# Change in volume per atom, maximum gap near the Fermi level and maximum atomic spin moment for a set of point defects in crystals that contain zirconium

Calculations with r2SCAN in VASP gave the change in volume per atom, maximum gap near the Fermi level and maximum atomic spin moment of the 6 point defects in crystals that contain zirconium in this table.

```
crystal    crystal structure                     defect  change in volume (%)  max. gap near the Fermi level (eV)  max. spin moment of an atom (μB)
ZrO2                P4_2/nmc                   12.5% Ag                 1.455                                 3.2                             0.282
Ba2ZrHfO6             P4/mmm  V-doped, cell of 40 atoms                -1.560                                 1.3                             0.980
ZrTiPb2O6               I4mm  N-doped, cell of 30 atoms                 0.322                                 1.4                             0.577
Zr3HfO8                 Pmm2  Y-doped, cell of 24 atoms                 2.379                                 4.5                             0.132
ZrSiC2                  P3m1  V-doped, cell of 32 atoms                 0.202                                 1.2                             0.112
ZrHfO4                I4_1/a                    6.25% N                 1.390                                 1.9                             0.558
```

At 2.379 %, the change in volume per atom of Y-doped Zr3HfO8 is the largest. At -1.560 %, that of V-doped Ba2ZrHfO6 is the smallest. Crystals with a larger change in volume per atom mostly have a larger maximum gap near the Fermi level. V-doped ZrSiC2 and V-doped Ba2ZrHfO6 go against it. Although the change in volume per atom of V-doped ZrSiC2 (0.202 %) is larger than that of V-doped Ba2ZrHfO6 (-1.560 %), its maximum gap near the Fermi level (1.2 eV) is smaller than the 1.3 eV of V-doped Ba2ZrHfO6.